The values below are calculated, not measured. They give the maximum atomic spin moment, density and mean nearest-neighbour distance of 6 crystals of space group P3m1, from LDA runs in SIESTA. The mean atomic mass comes from the formula alone, not from the calculations.

| crystal | max. spin moment of an atom (μB) | mean atomic mass (u) | density (g/cm³) | mean nearest-neighbour distance (Å) |
|---|---|---|---|---|
| MgZn2CuO4 | 0.000 | 35.3 | 5.196 | 1.9355 |
| VMoTeSe3 | 0.461 | 85.2 | 6.967 | 2.5357 |
| VWMo2Te8 | 0.542 | 120.6 | 8.293 | 2.7073 |
| Co5CuAg2 | 1.561 | 71.7 | 10.068 | 2.4530 |
| CoNiPd2 | 1.816 | 82.6 | 11.110 | 2.4670 |
| FeNiPt | 2.744 | 103.2 | 14.002 | 2.4811 |

Rank the crystals by density, then by maximum atomic spin moment. The two rankings agree completely.